The following table gives shear modulus and elastic constant C11 for 13 crystals of space group F-43m. These are calculated values, obtained with UPET 0.3.1 at the PET-OMAD-S level.

```json
[
  {"crystal": "Li2InAu", "shear modulus (GPa)": 19.88, "C11 (GPa)": 69.49},
  {"crystal": "Li2InRh", "shear modulus (GPa)": 25.35, "C11 (GPa)": 92.00},
  {"crystal": "Li2AlPt", "shear modulus (GPa)": 37.82, "C11 (GPa)": 111.93},
  {"crystal": "Li2GaRh", "shear modulus (GPa)": 37.10, "C11 (GPa)": 112.35},
  {"crystal": "Li2AlRh", "shear modulus (GPa)": 38.61, "C11 (GPa)": 112.76},
  {"crystal": "TiTaAlW", "shear modulus (GPa)": 42.47, "C11 (GPa)": 184.49},
  {"crystal": "TiAlAgIr", "shear modulus (GPa)": 43.14, "C11 (GPa)": 198.54},
  {"crystal": "NbV4Mo", "shear modulus (GPa)": 48.68, "C11 (GPa)": 262.28},
  {"crystal": "HfTlIrRu", "shear modulus (GPa)": 86.08, "C11 (GPa)": 279.57},
  {"crystal": "HfSn5N8", "shear modulus (GPa)": 102.60, "C11 (GPa)": 287.03},
  {"crystal": "Be5Pd", "shear modulus (GPa)": 120.35, "C11 (GPa)": 311.76},
  {"crystal": "TiTaRuW", "shear modulus (GPa)": 81.17, "C11 (GPa)": 348.87},
  {"crystal": "HfSi5N8", "shear modulus (GPa)": 130.98, "C11 (GPa)": 384.07}
]
```

On the whole, crystals with a higher shear modulus also have a higher elastic constant C11. This does not hold for every pair. HfSn5N8 has the higher shear modulus (102.60 GPa against 81.17 GPa for TiTaRuW), yet its elastic constant C11 is lower: 287.03 GPa against 348.87 GPa. Where a single element is exchanged for its heavier group neighbour, the shear modulus goes down at each step (Li2AlRh 38.61 GPa, Li2GaRh 37.10 GPa, Li2InRh 25.35 GPa).